### Band gaps of crystals of four elements

The table below gives the calculated band gaps of 9 crystals of four elements, obtained with HSE06 in VASP 6.6.1. Relaxation of the structures had been done with PBEsol ahead of these runs. Note on the columns: the mean atomic mass is taken from the formula, not calculated.

```
crystal               band gap (eV)  mean atomic mass (u)
LaH3C3O6 (R3m)                 5.96                    21
YGa2InO6 (P-3m1)               3.57                    44
TaNbCr2O8 (Imm2)               3.30                    42
CaSn3Pb2O9 (P4mm)              2.76                    64
K2InAgCl6 (Fm-3m)              2.25                    51
Al4Ga5InSb10 (Pm)              0.93                    89
Al2In4Sb3As3 (P3m1)            0.29                    92
CdSn3Pb2Te6 (P4/mmm)           0.00                   137
Sn4Te2Se3S3 (Pm)               0.00                    89
```

Of the crystals listed, 4 contain oxygen. Their mean band gap is 3.90 eV, compared with 0.69 eV for the rest. In most cases a crystal with a higher mean atomic mass has a smaller band gap. Compare Al2In4Sb3As3 and Sn4Te2Se3S3: 92 u against 89 u for the mean atomic mass, but 0.29 eV against 0.00 eV for the band gap, so the band gap of Al2In4Sb3As3 is larger despite its higher mean atomic mass.